In this section we turn to 16 films with (100) faces, whose surface energy and minimum direct gap were calculated with PBEsol using Quantum ESPRESSO and are set out in the table below.

```json
[
  {"crystal": "SiGeO4(100)", "crystal structure": "P2_1", "film": "4.4 Å", "surface energy (J/m²)": 0.464, "minimum direct gap (eV)": 4.33},
  {"crystal": "NaN3(100)", "crystal structure": "C2/m", "film": "14.8 Å", "surface energy (J/m²)": 0.152, "minimum direct gap (eV)": 4.10},
  {"crystal": "HfTiO4(100)", "crystal structure": "Pmn2_1", "film": "7.8 Å", "surface energy (J/m²)": 0.535, "minimum direct gap (eV)": 3.98},
  {"crystal": "ZrHfO4(100)", "crystal structure": "I-4m2", "film": "6.0 Å", "surface energy (J/m²)": 1.060, "minimum direct gap (eV)": 3.89},
  {"crystal": "HfO2(100)", "crystal structure": "P4_2/nmc", "film": "12.4 Å", "surface energy (J/m²)": 1.487, "minimum direct gap (eV)": 3.65},
  {"crystal": "ZrTiO4(100)", "crystal structure": "I-4m2", "film": "5.8 Å", "surface energy (J/m²)": 0.801, "minimum direct gap (eV)": 2.84},
  {"crystal": "Cs2IF(100)", "crystal structure": "P4/mbm", "film": "13.1 Å", "surface energy (J/m²)": 0.140, "minimum direct gap (eV)": 2.65},
  {"crystal": "Rb2S3(100)", "crystal structure": "Cmc2_1", "film": "3.7 Å", "surface energy (J/m²)": 0.267, "minimum direct gap (eV)": 1.81},
  {"crystal": "Al2Ga2InP5(100)", "crystal structure": "I-4m2", "film": "3.9 Å", "surface energy (J/m²)": 0.710, "minimum direct gap (eV)": 1.70},
  {"crystal": "La4H3N3(100)", "crystal structure": "P2/m", "film": "12.0 Å", "surface energy (J/m²)": 0.713, "minimum direct gap (eV)": 1.68},
  {"crystal": "TaNO(100)", "crystal structure": "P2_1/c", "film": "14.7 Å", "surface energy (J/m²)": 1.423, "minimum direct gap (eV)": 1.61},
  {"crystal": "Sn4PbTe4Se(100)", "crystal structure": "I4/mmm", "film": "4.4 Å", "surface energy (J/m²)": 0.265, "minimum direct gap (eV)": 0.95},
  {"crystal": "Al2AsP(100)", "crystal structure": "Pmn2_1", "film": "9.9 Å", "surface energy (J/m²)": 0.894, "minimum direct gap (eV)": 0.80},
  {"crystal": "AlInAg2Se4(100)", "crystal structure": "I-4", "film": "9.0 Å", "surface energy (J/m²)": 0.610, "minimum direct gap (eV)": 0.79},
  {"crystal": "GaInN2(100)", "crystal structure": "Pmn2_1", "film": "5.0 Å", "surface energy (J/m²)": 1.568, "minimum direct gap (eV)": 0.61},
  {"crystal": "VBS4(100)", "crystal structure": "I-4", "film": "5.0 Å", "surface energy (J/m²)": -0.034, "minimum direct gap (eV)": 0.45}
]
```

Among these crystals the minimum direct gap is largest for SiGeO4(100), at 4.33 eV, and smallest for VBS4(100), at 0.45 eV. If one sets the minimum direct gap against the surface energy, no consistent pattern emerges for these crystals. Grouping the crystals shows a mean minimum direct gap of 3.84 eV for the 3 that contain hafnium, set against 1.87 eV for all the others.